# Crystals of space group P-4m2 that contain carbon and their calculated density, maximum zone-centre phonon frequency without LO shift and lattice parameter a

The density, maximum zone-centre phonon frequency without LO shift and lattice parameter a of the 12 crystals of space group P-4m2 that contain carbon in the following table are calculated values, obtained with PBEsol as implemented in GPAW.

```
crystal   density (g/cm³)  max. phonon at Γ, no LO shift (cm⁻¹)  a (Å)
ScGaCdC2              5.4                                   472   3.87
GeSn2C                6.2                                   475   3.90
MgScGaC2              3.8                                   535   3.78
ScZnAlC2              4.1                                   566   3.65
SiGe2C                4.7                                   576   3.57
Si2GeC                3.9                                   620   3.42
Si3C                  2.7                                   622   3.42
TiSnC2                5.5                                   656   3.46
SiSnC2                5.5                                   708   3.31
WSiC2                 8.4                                   717   3.14
TiSiC2                3.6                                   760   3.18
GeSiC2                4.6                                   783   3.17
```

There is a general tendency for the maximum zone-centre phonon frequency without LO shift to be lower in crystals whose lattice parameter a is larger. This is not without exceptions. TiSnC2, whose lattice parameter a of 3.46 Å is larger than that of Si2GeC (3.42 Å), has a maximum zone-centre phonon frequency without LO shift of 656 cm⁻¹, which is higher than the 620 cm⁻¹ of Si2GeC. Among the 7 crystals that contain silicon, the maximum zone-centre phonon frequency without LO shift averages 684 cm⁻¹, whereas the others give a mean of 541 cm⁻¹. The maximum zone-centre phonon frequency without LO shift ranges from 472 cm⁻¹ for ScGaCdC2 up to 783 cm⁻¹ for GeSiC2.